A table of maximum shift of a host atom, defect formation energy and maximum gap near the Fermi level for point defects in crystals that contain indium

Below are 10 point defects in crystals that contain indium. For each one the table gives the maximum shift of a host atom, defect formation energy and maximum gap near the Fermi level, as calculated with PBE in VASP 6.6.1.

| crystal | crystal structure | defect | max. shift of a host atom (Å) | defect formation energy (eV) | max. gap near the Fermi level (eV) |
|---|---|---|---|---|---|
| Sc2InN3 | P-3m1 | N vacancy (site 4 of 4), cell of 35 atoms | 0.056 | 1.2 | 0.28 |
| Al3In3As5P | Pmm2 | As vacancy (site 3 of 5), cell of 23 atoms | 0.807 | 2.1 | 0.42 |
| Sc3AlInN5 | R3m | N vacancy (site 5 of 5), cell of 29 atoms | 0.134 | 3.2 | 0.54 |
| Al2GaIn2P5 | Cm | P vacancy (next to 2 Al and 2 Ga), cell of 29 atoms | 0.402 | 3.8 | 0.56 |
| AlInAsP | R3m | As-on-In antisite, cell of 28 atoms | 0.187 | 1.3 | 0.59 |
| ScAlIn2O6 | Cm | In interstitial, cell of 31 atoms | 0.920 | 3.3 | 0.67 |
| GaInN2 | R3m | Ga interstitial, cell of 29 atoms | 1.139 | 5.0 | 0.70 |
| Al4InCuS8 | R3m | Cu-on-S antisite (next to 2 Al, 1 Cu and 1 In), cell of 28 atoms | 1.052 | 3.2 | 0.84 |
| ZnIn2O4 | spinel | In vacancy, cell of 27 atoms | 0.218 | 7.7 | 0.88 |
| Al2Ga3InN6 | Cm | Al-on-Ga antisite (site 1 of 3), cell of 24 atoms | 0.058 | −1.7 | 1.67 |

The largest maximum gap near the Fermi level in the table belongs to the Al-on-Ga antisite in Al2Ga3InN6 (1.67 eV). The smallest maximum gap near the Fermi level belongs to the N vacancy in Sc2InN3 (0.28 eV). In this table, maximum gap near the Fermi level and maximum shift of a host atom show no clear relation to each other. Every defect is neutral. The energies count atoms as exchanged with the pure elements.